Results for crystals that contain cobalt: bulk modulus and Young's modulus

Below are bulk modulus and Young's modulus for 7 crystals that contain cobalt, as obtained from calculations with MACE-MPA-0 in MACE 0.3.16.

```
crystal	structure	bulk modulus (GPa)	Young's modulus (GPa)
Co3Ru2Mo	P3m1	235	252.79
Co2NiIrSi8	C2/m	178	142.74
InFeCo4NiSb	R3m	171	112.59
CoNiOsSi6	Imm2	170	87.83
TiCoPt2Si4	Pm	164	164.39
Ti3Al2Co2	C2/m	146	100.83
CoAgSn2	P-3m1	75	86.18
```

The data show a tendency for bulk modulus to increase with Young's modulus: entries with a higher Young's modulus mostly have a higher bulk modulus. TiCoPt2Si4 and InFeCo4NiSb do not follow this tendency. TiCoPt2Si4 has the higher Young's modulus (164.39 GPa against 112.59 GPa), but its bulk modulus is lower (164 GPa against 171 GPa). CoNiOsSi6 and CoAgSn2 are nearly matched in Young's modulus, at 87.83 GPa and 86.18 GPa. Their bulk modulus values, 170 GPa and 75 GPa, are not. The highest Young's modulus in the table belongs to Co3Ru2Mo (252.79 GPa), the lowest to CoAgSn2 (86.18 GPa).